We consider 9 films with (0001) faces that contain silicon. Their work function, surface energy and mean nearest-neighbour distance, given in the table, are results of PBEsol calculations carried out in GPAW.

\begin{tabular}{lrrrrr}
\hline
crystal & crystal structure & film & work function (eV) & surface energy (J/m²) & mean nearest-neighbour distance (Å) \\
\hline
NiSi2(0001) & CdI2 type & 15.9 Å & 5.4 & 1.75 & 2.365 \\
WSi2(0001) & P6\_222 & 4.4 Å & 4.5 & 2.34 & 2.530 \\
TaSi2(0001) & P6\_222 & 10.9 Å & 4.2 & 2.62 & 2.579 \\
Rh3Si2(0001) & P-3m1 & 20.2 Å & 4.8 & 1.91 & 2.399 \\
VSi2(0001) & P6\_222 & 8.4 Å & 4.2 & 2.38 & 2.469 \\
TaSiGe(0001) & P3\_212 & 8.9 Å & 4.3 & 2.29 & 2.594 \\
CrSi2(0001) & P6\_222 & 4.2 Å & 4.6 & 2.15 & 2.427 \\
NbSi2(0001) & P6\_422 & 8.8 Å & 4.1 & 2.50 & 2.565 \\
MoSi2(0001) & P6\_222 & 6.6 Å & 4.3 & 2.31 & 2.515 \\
\hline
\end{tabular}

Among these crystals, TaSiGe(0001) has the largest mean nearest-neighbour distance and NiSi2(0001) the smallest. A general tendency may be observed here: the larger the work function, the smaller, as a rule, the mean nearest-neighbour distance. Consider, as a counterexample, WSi2(0001) and VSi2(0001). The work function is 4.5 eV for WSi2(0001) and 4.2 eV for VSi2(0001), whereas the mean nearest-neighbour distance is 2.530 Å and 2.469 Å, so the mean nearest-neighbour distance of WSi2(0001) is larger despite its larger work function.